Results for point defects in crystals that contain silicon: change in volume per atom and distance to the site's neighbours

Listed below are the change in volume per atom and distance to the site's neighbours of 8 point defects in crystals that contain silicon, as calculated with PET-MAD-S 1.6 in UPET 0.3.1.

<table>
<tr><th>crystal</th><th>crystal structure</th><th>defect</th><th>change in volume (%)</th><th>mean distance to neighbours (Å)</th></tr>
<tr><td>CoNiSi4</td><td>P4/mmm</td><td>12.5% As, −1% biaxial strain in the (001) plane</td><td>2.2</td><td>2.33</td></tr>
<tr><td>Si3C</td><td>P-4m2</td><td>16.7% Al</td><td>−0.9</td><td>2.41</td></tr>
<tr><td>Si5Sn3</td><td>Pmm2</td><td>As-doped, cell of 32 atoms</td><td>−1.3</td><td>2.48</td></tr>
<tr><td>Si5Pb</td><td>P3m1</td><td>Al-doped, cell of 24 atoms</td><td>−2.4</td><td>2.41</td></tr>
<tr><td>LaPt2SiGe</td><td>P4/nmm</td><td>25% Ir</td><td>−1.5</td><td>2.54</td></tr>
<tr><td>Ta2Si</td><td>I4/mcm</td><td>6.25% As</td><td>0.2</td><td>2.64</td></tr>
<tr><td>SiGe2</td><td>P3m1</td><td>8.33% Ga</td><td>0.3</td><td>2.43</td></tr>
<tr><td>Ti3TaSi8</td><td>Cm</td><td>Hf-doped, cell of 24 atoms</td><td>1.6</td><td>2.73</td></tr>
</table>

For these crystals, the change in volume per atom and the distance to the site's neighbours appear to be unrelated.